# Calculated substitution energy, change in volume per atom and distance to the site's neighbours of cadmium-doped crystals that contain carbon

For 10 cadmium-doped crystals that contain carbon, substitution energy, change in volume per atom and distance to the site's neighbours were computed at the PET-OMat-S level using UPET 0.3.1 and are summarized in the table.

```
crystal    crystal structure                                                                defect  substitution energy (eV)  change in volume (%)  mean distance to neighbours (Å)
TaC                rock salt                                            Cd-doped, cell of 54 atoms                       5.2                   0.9                             2.34
SiC                   P6_3mc                                            Cd-doped, cell of 48 atoms                       5.6                   2.1                             2.17
Ta2AlC              P6_3/mmc                                            Cd-doped, cell of 32 atoms                       1.1                   1.1                             3.03
Ti4AlGeC2              P-6m2  Cd-doped, −1.2% biaxial strain in the (0001) plane, cell of 32 atoms                       0.9                   0.9                             2.99
CuCSN                 P6_3mc                                            Cd-doped, cell of 32 atoms                       0.3                   4.0                             2.15
CuBC4N4                P-43m                                            Cd-doped, cell of 40 atoms                      -0.2                   4.1                             2.18
NaIn2TlC2              P-6m2                                            Cd-doped, cell of 24 atoms                       0.4                   0.2                             3.67
Al2TeC                   R3m                                            Cd-doped, cell of 64 atoms                       1.3                   0.5                             2.19
TiV3Al2C2               P3m1                                            Cd-doped, cell of 32 atoms                       1.2                   1.4                             2.89
Ti2InC              P6_3/mmc                                            Cd-doped, cell of 32 atoms                       0.5                   0.0                             3.10
```

Crystals with a larger change in volume per atom tend to have a smaller distance to the site's neighbours. Compared with Cd-doped Al2TeC, Cd-doped Ta2AlC has a larger change in volume per atom (1.1 % against 0.5 %), while its distance to the site's neighbours is larger (3.03 Å against 2.19 Å). The change in volume per atom ranges from 0.0 % for Cd-doped Ti2InC to 4.1 % for Cd-doped CuBC4N4. The defect energies refer to neutral defects, with atoms exchanged with the pure elements.